Crystals that contain cadmium: computed band gap, effective hole mass and effective electron mass

For 6 crystals that contain cadmium, the band gap, effective hole mass and effective electron mass were obtained from r2SCAN calculations carried out in GPAW 26.7.0, and the results are compiled below. The geometries used here were obtained from an earlier relaxation with PBEsol.

| crystal | band gap (eV) | hole mass (mₑ) | electron mass (mₑ) |
|---|---|---|---|
| Mg3Zn2CdTe6 (P3m1) | 1.69 | 0.399 | 0.148 |
| CdCO3 (R-3c) | 3.47 | 1.632 | 0.576 |
| CdCS3 (R-3c) | 0.90 | 0.885 | 0.527 |
| CdF2 (fluorite) | 3.74 | 2.745 | 0.393 |
| ZnAl4CdO8 (F-43m) | 3.88 | 0.940 | 0.349 |
| MgCd2Te3 (P3m1) | 1.66 | 0.280 | 0.127 |

The band gaps range from 0.90 eV for CdCS3 to 3.88 eV for ZnAl4CdO8. A larger band gap is generally accompanied by a larger effective hole mass, although the trend is not strict. This tendency is not followed by Mg3Zn2CdTe6 and CdCS3. Although the band gap of Mg3Zn2CdTe6 is larger (1.69 eV against 0.90 eV), its effective hole mass of 0.399 mₑ is smaller than the 0.885 mₑ of CdCS3.